**Crystals of space group Cmmm that contain iridium: density and mean nearest-neighbour distance**

Scope: 14 crystals of space group Cmmm that contain iridium. Quantities: density and mean nearest-neighbour distance. All were calculated with MACE-MPA-0 in MACE.

| crystal | density (g/cm³) | mean nearest-neighbour distance (Å) |
|---|---|---|
| PtIr | 20.82 | 2.71 |
| IrW | 20.39 | 2.71 |
| YCoIr4 | 15.15 | 2.61 |
| CuIr | 15.55 | 2.60 |
| YCo2Ir3 | 13.57 | 2.58 |
| Co3Ir | 12.71 | 2.57 |
| Al4CoPtIr2 | 11.55 | 2.55 |
| Co5Ir | 11.56 | 2.51 |
| Ni3IrSi8 | 5.86 | 2.36 |
| IrSO | 9.32 | 2.15 |
| PtIrO4 | 11.14 | 1.99 |
| RhIr3O8 | 10.10 | 1.98 |
| RhIrO4 | 9.01 | 1.98 |
| IrRu3O8 | 7.85 | 1.98 |

Crystals with a higher density mostly have a larger mean nearest-neighbour distance as well. RhIr3O8 and Ni3IrSi8 go against this. RhIr3O8 has the higher density (10.10 g/cm³ against 5.86 g/cm³), yet its mean nearest-neighbour distance is smaller: 1.98 Å against 2.36 Å. Mean density: 9.48 g/cm³ for the 5 crystals that contain oxygen, 14.13 g/cm³ for the rest.